Exercise: work function and density of states near the Fermi level for a set of films that contain cadmium

For this exercise, the work function and density of states near the Fermi level of 6 films that contain cadmium were calculated with r2SCAN+rVV10, using VASP, and collected in the table below. All crystal structures had been relaxed beforehand with PBEsol.

```
crystal,crystal structure,film,work function (eV),DOS within 0.2 eV of the Fermi level (states/eV per atom)
CdGeTe2(100),–,"12 Å, Cd at the surface",4.63,0.25
MnCdCoSi(110),P4mm,5.8 Å,4.57,0.62
SrCd(110),–,"11 Å, Sr at the surface",2.95,0.89
LiGa4CdIr2(110),–,"8 Å, Cd at the surface",4.25,0.40
SrLaCd2(110),–,"11 Å, La at the surface",3.22,0.75
Sr2CdSnP2(100),–,"9 Å, Cd at the surface",3.75,0.41
```

In this set, the work function ranged from 2.95 eV for SrCd(110) to 4.63 eV for CdGeTe2(100). Crystals with a larger work function mostly had a lower density of states near the Fermi level, though the tendency was not strict. This did not hold for MnCdCoSi(110) and LiGa4CdIr2(110). Although the work function was larger for MnCdCoSi(110) (4.57 eV) than for LiGa4CdIr2(110) (4.25 eV), the density of states near the Fermi level of MnCdCoSi(110) (0.62 states/eV per atom) was higher than that of LiGa4CdIr2(110) (0.40 states/eV per atom). With a work function of 4.63 eV, CdGeTe2(100) was close to MnCdCoSi(110) at 4.57 eV. Their densities of states near the Fermi level, however, were clearly apart, at 0.25 states/eV per atom and 0.62 states/eV per atom. We split the table into the 3 crystals that contain strontium and the others. The mean work function was 3.31 eV for the first group and 4.48 eV for the second.